## Bulk modulus, Drude plasma energy and linear thermal expansion coefficient at 300 K for a set of crystals of the Cu3Au type

PBEsol calculations in VASP 6.6.1 give the bulk modulus, Drude plasma energy and linear thermal expansion coefficient at 300 K of the 17 crystals of the Cu3Au type listed here.

| crystal | bulk modulus (GPa) | Drude plasma energy (eV) | linear thermal expansion at 300 K (×10⁻⁶/K) |
|---|---|---|---|
| CuMo3 | 251.0 | 6.932 | 7.0 |
| TiRh3 | 260.7 | 6.130 | 8.2 |
| LuPt3 | 211.4 | 4.900 | 9.2 |
| CuRh3 | 255.4 | 6.258 | 9.4 |
| Pd3Pt | 227.2 | 7.302 | 9.6 |
| AgPd3 | 180.3 | 6.620 | 11.3 |
| LaPd3 | 131.2 | 4.581 | 13.2 |
| Ag3Pt | 153.2 | 7.103 | 13.3 |
| Cu3Au | 169.1 | 7.271 | 13.6 |
| Ag3Pd | 137.3 | 7.310 | 14.4 |
| AlCu3 | 150.0 | 8.923 | 14.6 |
| ScGa3 | 83.6 | 7.010 | 17.8 |
| LiAg3 | 85.5 | 8.011 | 18.8 |
| YPb3 | 56.6 | 6.879 | 19.7 |
| Ag3Sn | 101.2 | 8.013 | 20.6 |
| CaPb3 | 43.7 | 4.618 | 20.9 |
| Al3In | 65.3 | 11.948 | 26.7 |

- As a rule, where the bulk modulus is higher, the linear thermal expansion coefficient at 300 K is smaller.
- Against this tendency, Cu3Au has a higher bulk modulus than LaPd3 (169.1 GPa against 131.2 GPa) and yet a larger linear thermal expansion coefficient at 300 K (13.6 ×10⁻⁶/K against 13.2 ×10⁻⁶/K).
- Ag3Sn and ScGa3 also run against the tendency, since the bulk modulus is higher for Ag3Sn (101.2 GPa against 83.6 GPa) but the linear thermal expansion coefficient at 300 K of Ag3Sn (20.6 ×10⁻⁶/K) is larger than that of ScGa3 (17.8 ×10⁻⁶/K).
- Al3In has the largest linear thermal expansion coefficient at 300 K, 26.7 ×10⁻⁶/K, and CuMo3 the smallest, 7.0 ×10⁻⁶/K.
- Averaged over the 3 crystals that contain platinum, the linear thermal expansion coefficient at 300 K is 10.7 ×10⁻⁶/K, against 15.4 ×10⁻⁶/K for the others.